For 7 crystals of space group P2/m, the density, formation energy and volume per atom were calculated with PBE in SIESTA and collected in the table below.

```
crystal     density (g/cm³)  formation energy (eV/atom)  volume per atom (Å³)
Mg5Zn                 2.458                       0.001                 21.04
ZrHf2C3              10.487                      −1.005                 12.78
TiTaNb2Re4           14.935                      −0.230                 16.11
MgZn4CdO6             6.416                      −1.573                 10.66
CoPd2RuSi8            5.429                      −0.259                 15.23
TiTa3O8               8.484                      −2.750                 11.72
Hf3Nb3CN5            10.801                      −1.455                 11.48
```

Mg5Zn showed the highest formation energy in the table (0.001 eV/atom), while the lowest formation energy, −2.750 eV/atom, was found for TiTa3O8. The crystals with the higher formation energy generally also had the larger volume per atom. Not every crystal followed this tendency. MgZn4CdO6, with a formation energy of −1.573 eV/atom, had a higher formation energy than TiTa3O8 (−2.750 eV/atom), yet its volume per atom of 10.66 Å³ was smaller than the 11.72 Å³ of TiTa3O8. Whether every one of these crystals can be made was not shown by these calculations. Some of them exist only on paper.